## Point defects in crystals that contain silicon, calculated substitution energy, change in volume per atom and distance to the site's neighbours

Calculated values of substitution energy, change in volume per atom and distance to the site's neighbours for 17 point defects in crystals that contain silicon follow. Method: SevenNet-0. Program: SevenNet.

```
crystal     crystal structure                      defect  substitution energy (eV)  change in volume (%)  mean distance to neighbours (Å)
BaSi2                    Pnma  As-doped, cell of 24 atoms                     −0.74                   0.1                           2.5348
Si5C                    P-6m2   P-doped, cell of 36 atoms                     −0.73                  −0.6                           2.2998
NbSi2BiO8               I-4m2   F-doped, cell of 36 atoms                     −0.68                   2.1                           1.6610
LaRuSi                 P4/nmm  As-doped, cell of 24 atoms                     −0.38                   0.4                           2.6022
Sr2Ca2SiGe             Pmn2_1  Sc-doped, cell of 24 atoms                     −0.08                  −2.0                           2.8622
Si4Ge3C                 P-43m  Mg-doped, cell of 32 atoms                      0.10                   1.0                           2.1229
CaAlSi                  P-6m2  Sn-doped, cell of 24 atoms                      0.25                   2.4                           2.6002
NbSiAs                 P4/nmm  Ge-doped, cell of 24 atoms                      0.42                   0.5                           2.6201
Ta5Si3                 I4/mcm  Ge-doped, cell of 32 atoms                      0.49                   0.3                           2.7990
Si3Ge                    P3m1  In-doped, cell of 64 atoms                      0.80                   0.8                           2.5696
PtSi                     Pnma  Au-doped, cell of 32 atoms                      1.55                   1.0                           2.7873
Si2C3                   I-4m2   B-doped, cell of 50 atoms                      1.89                   0.7                           1.9855
Zn2SiO4                 I-42d  Sb-doped, cell of 28 atoms                      2.56                   4.3                           2.2463
UOs2Si2                I4/mmm  Bi-doped, cell of 40 atoms                      2.95                   2.5                           2.7069
Si2GeSnO8                  Pm  Bi-doped, cell of 48 atoms                      3.40                   1.5                           2.1520
Si5GeN8                  R-3m  In-doped, cell of 56 atoms                      3.93                   2.9                           2.0738
SiO2                 P4_2/mnm   P-doped, cell of 24 atoms                      9.62                   8.2                           2.0686
```

The change in volume per atom is largest for P-doped SiO2 and smallest for Sc-doped Sr2Ca2SiGe, at 8.2 % and −2.0 %. As a rule, the substitution energy is higher where the change in volume per atom is larger.

Against this, F-doped NbSi2BiO8 has a larger change in volume per atom than Ge-doped Ta5Si3 (2.1 % against 0.3 %) but a lower substitution energy (−0.68 eV against 0.49 eV). Crystals that contain oxygen (4 in the table) average 4.0 % in change in volume per atom, the remaining ones 0.8 %. All defects are neutral. Their energies are for atoms exchanged with the pure elements.